Computed values for bismuth-doped crystals: density of states near the Fermi level, change in volume per atom and substitution energy

The table lists the density of states near the Fermi level, change in volume per atom and substitution energy of 7 bismuth-doped crystals. All values were calculated with r2SCAN in VASP.

```
crystal,crystal structure,defect,DOS within 0.4 eV of the Fermi level (states/eV per atom),change in volume (%),substitution energy (eV)
Cs4Au7Sn2,R-3m,"Bi-doped, cell of 26 atoms",0.29,1.922,0.36
Ge,Pm-3m,"Bi-doped, cell of 32 atoms",0.45,2.471,0.67
TiSi,Cmmm,"Bi-doped, cell of 32 atoms",0.59,4.464,1.96
Nb2AsC,P6_3/mmc,"Bi-doped, cell of 32 atoms",0.35,1.986,2.55
W2B,I4/mcm,"Bi-doped, cell of 24 atoms",0.48,2.548,5.55
TaNbCN,R-3m,"Bi-doped, cell of 32 atoms",0.29,2.823,6.96
TaC,rock salt,"Bi-doped, cell of 54 atoms",0.26,1.641,7.43
```

In most cases, a larger change in volume per atom goes with a higher density of states near the Fermi level. Exceptions may occur. One exception is Bi-doped TaNbCN compared with Bi-doped Ge: Bi-doped TaNbCN has the larger change in volume per atom of the two (2.823 % against 2.471 %), yet its density of states near the Fermi level is lower (0.29 states/eV per atom against 0.45 states/eV per atom). The change in volume per atom ranges from 1.641 % for Bi-doped TaC to 4.464 % for Bi-doped TiSi.

The defect energies are for neutral defects, with atoms exchanged with the pure elements.